The table below lists the effective electron mass and band gap of 9 crystals of space group Cm, as calculated with PBEsol in VASP.

\begin{tabular}{lrr}
\hline
crystal & electron mass (mₑ) & band gap (eV) \\
\hline
La3ScO6 & 2.727 & 3.5 \\
In8SeS7 & 0.227 & 0.7 \\
YAl3PN3 & 0.342 & 1.2 \\
Lu2TaAsO8 & 1.596 & 2.8 \\
Ba2SrTi3O9 & 0.749 & 2.1 \\
Mg5SnO6 & 0.586 & 1.8 \\
YSc4Ga2N7 & 0.417 & 0.5 \\
Si13Ge & 0.261 & 0.4 \\
ZnHgPb2S4 & 0.214 & 0.6 \\
\hline
\end{tabular}

As a rule, though not without exceptions, the effective electron mass is larger for those crystals whose band gap is larger. An exception to this is found in In8SeS7 and YSc4Ga2N7. The band gap of In8SeS7 is larger (0.7 eV against 0.5 eV), yet its effective electron mass is smaller, at 0.227 mₑ compared with 0.417 mₑ. Averaged over the 4 crystals that contain oxygen, the effective electron mass comes to 1.414 mₑ, against 0.292 mₑ for the crystals that do not. At one end of the range lies La3ScO6, whose effective electron mass of 2.727 mₑ is the largest in the table. At the other end lies ZnHgPb2S4, with 0.214 mₑ.